Table of lattice parameter b, lattice parameter c and linear thermal expansion coefficient at 300 K for crystals of space group Pm

Here I collect 9 crystals of space group Pm and give their lattice parameter b, lattice parameter c and linear thermal expansion coefficient at 300 K, each calculated with PET-OMAD-S using UPET.

| crystal | b (Å) | c (Å) | linear thermal expansion at 300 K (×10⁻⁶/K) |
|---|---|---|---|
| Al3InN4 | 3.2012 | 5.59 | 3.80 |
| SrCa3Br2N2 | 3.7204 | 7.27 | 16.92 |
| Sr3CaBr2N2 | 3.8331 | 7.51 | 19.00 |
| Al3InP4 | 3.9253 | 6.82 | 3.93 |
| BaSr3Br2N2 | 3.9336 | 7.77 | 19.70 |
| GaAl3As4 | 4.0048 | 6.93 | 3.63 |
| Ba3SrBr2N2 | 4.0358 | 8.05 | 18.53 |
| Al3InAs4 | 4.0723 | 7.06 | 5.18 |
| Al3GaSb4 | 4.3329 | 7.50 | 4.12 |

Crystals with a larger linear thermal expansion coefficient at 300 K mostly have a larger lattice parameter c as well. The tendency does not hold for Al3InN4 and GaAl3As4. The linear thermal expansion coefficient at 300 K of Al3InN4 is 3.80 ×10⁻⁶/K and that of GaAl3As4 is 3.63 ×10⁻⁶/K, but the lattice parameter c of Al3InN4, 5.59 Å, is smaller than the 6.93 Å of GaAl3As4. The largest linear thermal expansion coefficient at 300 K in the table belongs to BaSr3Br2N2, at 19.70 ×10⁻⁶/K, and the smallest to GaAl3As4, at 3.63 ×10⁻⁶/K.